**Results for crystals that contain zinc: formation energy, volume per atom and maximum zone-centre phonon frequency without LO shift**

The table below covers 15 crystals that contain zinc. Its columns give the formation energy, volume per atom and maximum zone-centre phonon frequency without LO shift. None of these values was measured. They come from SevenNet-0+D3(BJ) calculations in SevenNet 0.13.0. Unlike the other columns, the mean atomic mass depends only on the formula.

```
crystal            mean atomic mass (u)  formation energy (eV/atom)  volume per atom (Å³)  max. phonon at Γ, no LO shift (cm⁻¹)
ZnCdBr4 (C2/m)                    82.90                       -1.07                27.300                                 167.4
ZnSnSe2 (R3m)                     85.51                       -0.42                26.921                                 233.4
MgZnCl4 (C2/m)                    38.58                       -1.65                21.931                                 276.8
ZnSn7O8 (Cm)                      64.02                       -1.36                16.850                                 466.2
Zn2Cd3Sn3O8 (C2)                  59.51                       -1.19                15.232                                 499.7
MgZnSn2O4 (P4mm)                  48.89                       -1.57                13.978                                 527.8
MgZnO2 (Pmn2_1)                   30.42                       -2.11                12.026                                 548.3
Mg3Zn4CdO8 (Pm)                   35.93                       -1.89                12.548                                 587.6
MgZn2CdO4 (P3m1)                  41.43                       -1.66                13.130                                 588.6
ZnSnF6 (Pm)                       37.26                       -2.26                13.108                                 593.0
Mg4ZnHgO6 (P-3m1)                 38.27                       -2.17                10.250                                 606.8
Mg4ZnSnO6 (P-3m1)                 31.44                       -2.25                10.391                                 614.1
HfZn2SnO6 (R3)                    52.40                       -2.14                11.673                                 636.3
TiZn2SnO6 (R3)                    39.33                       -2.02                11.065                                 647.9
HfZn2O4 (spinel)                  53.32                       -2.23                11.800                                 778.3
```

In most cases a larger volume per atom goes with a lower maximum zone-centre phonon frequency without LO shift. Compare HfZn2O4 with Mg4ZnHgO6. The volume per atom is 11.800 Å³ for HfZn2O4 and 10.250 Å³ for Mg4ZnHgO6. By the tendency, you would expect the opposite of what we find: the maximum zone-centre phonon frequency without LO shift of HfZn2O4 is higher, 778.3 cm⁻¹ against 606.8 cm⁻¹. Of all crystals here, HfZn2O4 has the highest maximum zone-centre phonon frequency without LO shift: 778.3 cm⁻¹. ZnCdBr4 has the lowest maximum zone-centre phonon frequency without LO shift: 167.4 cm⁻¹.